## Crystals that contain carbon: formation energy and mean nearest-neighbour distance

The table lists formation energy and mean nearest-neighbour distance for 17 crystals that contain carbon, calculated with r2SCAN in the unnamed plane-wave code. Mean atomic mass is given for reference and is fixed by the formula of each crystal.

| crystal | formation energy (eV/atom) | mean nearest-neighbour distance (Å) | mean atomic mass (u) |
|---|---|---|---|
| V3CN2 (C2/m) | -0.9753 | 2.024 | 32.1 |
| HfWC2 (P-3m1) | -0.1980 | 2.254 | 96.6 |
| Nb2CN (Pmmn) | -0.9329 | 2.187 | 53.0 |
| Pd5PtC2 (C2) | 0.1483 | 2.054 | 93.9 |
| Si3Ge3Sn2C2 (R3m) | 0.4710 | 2.207 | 56.4 |
| Ta3SiC2 (P6_3/mmc) | -0.6146 | 2.280 | 99.2 |
| TiNb2SiC4 (P3m1) | -0.1383 | 1.997 | 38.7 |
| TiV2C2 (R-3m) | -0.7852 | 2.036 | 34.8 |
| Hf2TiCN2 (P3m1) | -1.6594 | 2.208 | 74.1 |
| ScGa3C3 (P-6m2) | 0.5437 | 2.019 | 41.5 |
| HfNb2CN2 (P3m1) | -1.2019 | 2.225 | 67.4 |
| TiWC (R3m) | -0.4423 | 2.105 | 81.2 |
| Ta4CN (P2_1/m) | -0.8298 | 2.175 | 125.0 |
| Si2Ge2PbC (Cm) | 0.4494 | 2.218 | 70.1 |
| Si2GeSnC2 (P3m1) | 0.4164 | 2.041 | 45.3 |
| TaC (rock salt) | -0.7384 | 2.231 | 96.5 |
| ZrTaCN (P3m1) | -1.2099 | 2.235 | 74.5 |

Of all entries, Ta3SiC2 shows the largest mean nearest-neighbour distance (2.280 Å) and TiNb2SiC4 the smallest (1.997 Å). Where the mean nearest-neighbour distance is larger, the mean atomic mass is usually higher too. ZrTaCN and Ta4CN do not follow this tendency. ZrTaCN has the larger mean nearest-neighbour distance (2.235 Å against 2.175 Å), but its mean atomic mass is lower (74.5 u against 125.0 u).